## Calculated band gaps of crystals of space group P2/m

Calculations with GLLB-SC in GPAW gave the band gaps shown here. The table contains 18 crystals of space group P2/m. Before these calculations, all structures were relaxed with PBE. The mean atomic mass is not a result of the calculations. It follows from the formula.

\begin{tabular}{lrr}
\hline
crystal & mean atomic mass (u) & band gap (eV) \\
\hline
MgSnPb4Se6 & 120.47 & 0.6 \\
MgSnPb4S6 & 97.01 & 0.6 \\
ZnSnPb6Te8 & 153.01 & 0.7 \\
RuOsAs4 & 98.50 & 0.8 \\
Y4As3F3 & 63.74 & 0.9 \\
ZnCdPb6Se8 & 128.30 & 1.1 \\
ZnGaS2Cl & 46.93 & 1.9 \\
ScAlIn2N4 & 44.70 & 1.9 \\
SrMgZnN2 & 41.06 & 2.3 \\
Y4N3F3 & 45.46 & 2.7 \\
SiSn3O8 & 42.68 & 3.2 \\
Ti3SiO8 & 24.97 & 3.4 \\
SiGe3O8 & 31.16 & 3.8 \\
TaNbO5 & 50.55 & 4.8 \\
Hf3SiO8 & 57.63 & 5.8 \\
Si3GeO8 & 23.74 & 5.9 \\
Li6BrF5 & 18.04 & 6.0 \\
SrCaLi8B4O12 & 16.09 & 8.4 \\
\hline
\end{tabular}

The 7 crystals that contain oxygen have a mean band gap of 5.0 eV. The other crystals have a mean of 1.8 eV. As a rule, a larger band gap comes with a lower mean atomic mass. The trend is clear but not strict.

Hf3SiO8 and SrMgZnN2 form an exception. The band gap of Hf3SiO8 is 5.8 eV, against 2.3 eV for SrMgZnN2. The mean atomic mass of Hf3SiO8 is 57.63 u, which is higher than the 41.06 u of SrMgZnN2. ZnCdPb6Se8 and MgSnPb4S6 form one more exception. With 1.1 eV, ZnCdPb6Se8 has a larger band gap than MgSnPb4S6 with 0.6 eV. Even so, ZnCdPb6Se8 has a higher mean atomic mass, at 128.30 u against 97.01 u.

Whether all of these crystals can be produced is not settled by these calculations. Some are known only as computed structures.